Using the unnamed code at the PBEsol level, the lattice parameter b, formation energy and density were worked out for 6 crystals of space group I2_12_12_1 that contain tellurium, as the table shows.

| crystal | b (Å) | formation energy (eV/atom) | density (g/cm³) |
|---|---|---|---|
| Al3AgAsPTe2 | 5.7832 | -0.36 | 4.48 |
| GaCuTeSe | 5.7924 | -0.32 | 5.86 |
| GaAuTeSe | 6.0666 | -0.22 | 7.33 |
| GaAgTeSe | 6.1848 | -0.30 | 5.91 |
| Zn2HgTe3 | 7.4726 | -0.20 | 7.37 |
| ZnHg2Te3 | 7.8045 | -0.14 | 8.20 |

The lattice parameter b ranged from 5.7832 Å for Al3AgAsPTe2 to 7.8045 Å for ZnHg2Te3. Where the lattice parameter b was larger, the formation energy was usually higher too. Not every pair followed this tendency. GaAgTeSe had the larger lattice parameter b (6.1848 Å against 6.0666 Å for GaAuTeSe), yet its formation energy was lower: -0.30 eV/atom against -0.22 eV/atom.